Calculated mean nearest-neighbour distance and density of crystals of four elements

For 8 crystals of four elements, the mean nearest-neighbour distance and density come from calculations with WC in SIESTA. The table collects them. The mean atomic mass is not a result of the calculations. It follows from the formula.

| crystal | mean nearest-neighbour distance (Å) | density (g/cm³) | mean atomic mass (u) |
|---|---|---|---|
| Al2GaIn2P5 (Cm) | 2.41 | 3.7 | 50.82 |
| MgGa2Te2Se2 (C2) | 2.54 | 4.8 | 82.41 |
| ZrTi2SnO8 (Imm2) | 1.97 | 5.2 | 36.14 |
| Mg2Zn3Cd3O8 (Pm) | 2.01 | 5.5 | 44.37 |
| YAlInN3 (P4mm) | 2.16 | 6.2 | 45.45 |
| Sr2ZrHfO6 (Fm-3m) | 2.22 | 6.4 | 54.09 |
| InCoNi2Sb (P3m1) | 2.48 | 8.9 | 82.58 |
| Co2Ni3PdRu2 (Pmm2) | 2.51 | 10.6 | 75.31 |

Of all crystals in the table, MgGa2Te2Se2 has the largest mean nearest-neighbour distance and ZrTi2SnO8 the smallest. As a tendency, the mean nearest-neighbour distance is larger in crystals whose mean atomic mass is higher. An exception to the trend: Sr2ZrHfO6 has a higher mean atomic mass than Al2GaIn2P5 (54.09 u against 50.82 u), but a smaller mean nearest-neighbour distance (2.22 Å against 2.41 Å).